I used VASP with PBEsol to calculate the outward shift of the neighbours, maximum shift of a host atom and maximum atomic spin moment of the 9 point defects in crystals that contain copper in this table.

| crystal | crystal structure | defect | mean outward shift of neighbours (Å) | max. shift of a host atom (Å) | max. spin moment of an atom (μB) |
|---|---|---|---|---|---|
| InCuSnO4 | Imma | In-on-Cu antisite, cell of 28 atoms | 0.09 | 0.288 | 0.34 |
| MgAl4CuO8 | F-43m | Al vacancy, cell of 27 atoms | 0.19 | 0.214 | 0.77 |
| Ba2ScCuO4 | P4/mmm | Cu vacancy, cell of 31 atoms | 0.16 | 0.165 | 0.19 |
| AlGaCu2O4 | P-3m1 | Ga vacancy, cell of 31 atoms | 0.11 | 0.128 | 0.23 |
| AlCuSe2 | I-42d | Cu-on-Al antisite, cell of 32 atoms | −0.03 | 0.086 | 0.00 |
| Al5Co2Cu2Pt | P4mm | Co vacancy (site 2 of 2), cell of 39 atoms | −0.06 | 0.080 | 0.48 |
| VCu3Se4 | P-43m | V vacancy, cell of 31 atoms | −0.06 | 0.074 | 0.11 |
| Al3CoCuIr | P4mm | Co-on-Al antisite (next to 6 Al, 4 Co and 4 Ir), cell of 24 atoms | −0.01 | 0.060 | 1.57 |
| NiCu | P4/nmm | Ni vacancy, cell of 31 atoms | −0.03 | 0.046 | 0.45 |

Mean outward shift of the neighbours: 0.14 Å for the 4 crystals that contain oxygen, −0.04 Å for the others. As a rule in this table, a larger outward shift of the neighbours goes together with a larger maximum shift of a host atom. An exception is the Cu vacancy in Ba2ScCuO4: its outward shift of the neighbours is larger than that of the In-on-Cu antisite in InCuSnO4 (0.16 Å against 0.09 Å), yet its maximum shift of a host atom is smaller (0.165 Å against 0.288 Å). Likewise, the Co-on-Al antisite in Al3CoCuIr does not follow the trend when set against the Co vacancy in Al5Co2Cu2Pt: with −0.01 Å its outward shift of the neighbours is larger than the −0.06 Å of the Co vacancy in Al5Co2Cu2Pt, and still its maximum shift of a host atom is smaller (0.060 Å vs. 0.080 Å).